For 8 crystals that contain nitrogen, the table gives the effective hole mass and band gap as calculated with r2SCAN+rVV10 in the unnamed plane-wave code. Mean atomic masses are taken from the formulas, not from the calculations.

| crystal | structure | hole mass (mₑ) | band gap (eV) | mean atomic mass (u) |
|---|---|---|---|---|
| Sc6BN7 | C2/m | 0.37 | 0.479 | 27 |
| Sc4BN5 | C2/m | 0.37 | 0.509 | 26 |
| YScInN3 | I4mm | 0.40 | 1.031 | 48 |
| Y6AlN7 | C2/m | 0.41 | 0.727 | 47 |
| YAl2N3 | P-3m1 | 0.44 | 0.933 | 31 |
| Si3N4 | P6_3/m | 1.00 | 4.965 | 20 |
| AlB2N3 | Fmm2 | 1.10 | 3.382 | 15 |
| AlB3N4 | C2/m | 1.31 | 3.053 | 14 |

Crystals with a larger effective hole mass tend to have a larger band gap. Compared with Si3N4, AlB3N4 has the larger effective hole mass (1.31 mₑ against 1.00 mₑ), yet its band gap is smaller, at 3.053 eV against 4.965 eV. Averaged over the 3 crystals that contain scandium, the band gap is 0.673 eV. The remaining crystals average 2.612 eV.